### Computed effective hole mass, effective electron mass and band gap across crystals that contain scandium

Calculations with RPBE in Quantum ESPRESSO 7.5 give the effective hole mass, effective electron mass and band gap shown here. The set holds 7 crystals that contain scandium. Before these calculations, the crystal structures had been relaxed with another method, PBE. Unlike the other values, the mean atomic mass is not computed. It is read off the formula. These results say nothing about whether the crystals can all be made. Some are known only on paper.

```
crystal,structure,hole mass (mₑ),electron mass (mₑ),mean atomic mass (u),band gap (eV)
Sc2ZrS2N2,P-6m2,0.261,0.9,39,0.7
ScInN2,R-3m,0.427,0.7,47,1.9
ScAl3In2N6,P3m1,0.536,0.3,37,0.9
ScTaO4,P2_1/c,1.463,1.4,48,3.8
Sc2HfPbO6,Pmn2_1,1.896,2.9,57,3.2
ScTiTaO6,P4_2nm,2.379,2.2,41,2.4
CaSc2SnO6,R-3,2.801,0.7,34,3.9
```

Look at effective electron mass and mean atomic mass side by side. A larger effective electron mass usually comes with a higher mean atomic mass. One exception is Sc2ZrS2N2 compared with ScInN2. The effective electron mass of Sc2ZrS2N2 is larger (0.9 mₑ against 0.7 mₑ). Its mean atomic mass, 39 u, is still lower than the 47 u of ScInN2.